### Calculated volume per atom and density of crystals of space group Fm-3m

Here are the volume per atom and density I calculated for 18 crystals of space group Fm-3m, using LDA as implemented in VASP. Unlike the other columns, the mean atomic mass was not calculated but simply taken from the formula.

```
crystal,volume per atom (Å³),mean atomic mass (u),density (g/cm³)
Rb3Sr,68.85,86.01,2.07
Rb3Ba,71.37,98.43,2.29
Na3In,26.89,45.95,2.84
Rb2NaGaCl6,24.27,47.63,3.26
RbBa3,58.22,124.36,3.55
Rb2NbF6,16.13,41.98,4.32
Cs2InAgCl6,26.55,70.12,4.39
Cs2InAgBr6,30.93,96.79,5.20
La3Mg,30.10,110.26,6.08
KCd3,24.24,94.08,6.45
GaAs3,17.74,73.62,6.89
ScCu3,13.21,58.90,7.40
AlNi3,10.61,50.77,7.95
Sn3Bi,26.74,141.28,8.77
ScAg3,17.03,92.14,8.98
Tc3Sn,15.08,102.43,11.28
ZrHg3,20.27,173.25,14.19
ScAu3,17.23,158.97,15.32
```

No crystal in the table has a density above that of ScAu3, which is 15.32 g/cm³, or below that of Rb3Sr, which is 2.07 g/cm³. The volume per atom and the density broadly run against each other here, so that a larger volume per atom usually comes with a lower density.

An example that does not follow the pattern is Sn3Bi, whose volume per atom of 26.74 Å³ exceeds the 16.13 Å³ of Rb2NbF6, while the density of Sn3Bi (8.77 g/cm³) is higher than that of Rb2NbF6 (4.32 g/cm³). The higher density of Sn3Bi compared with Rb2NbF6, despite its larger volume per atom, comes down to atomic mass. Its atoms weigh 141.28 u on average, against 41.98 u for Rb2NbF6, and since density is mean atomic mass over volume per atom, that is the whole explanation. Take ScCu3 7.40 g/cm³, ScAg3 8.98 g/cm³, ScAu3 15.32 g/cm³, where one element moves down its group and the rest stay the same. The density goes up at every step.

It is worth remembering that some of these crystals exist only on paper, and calculations of this kind don't show whether all of them can be made.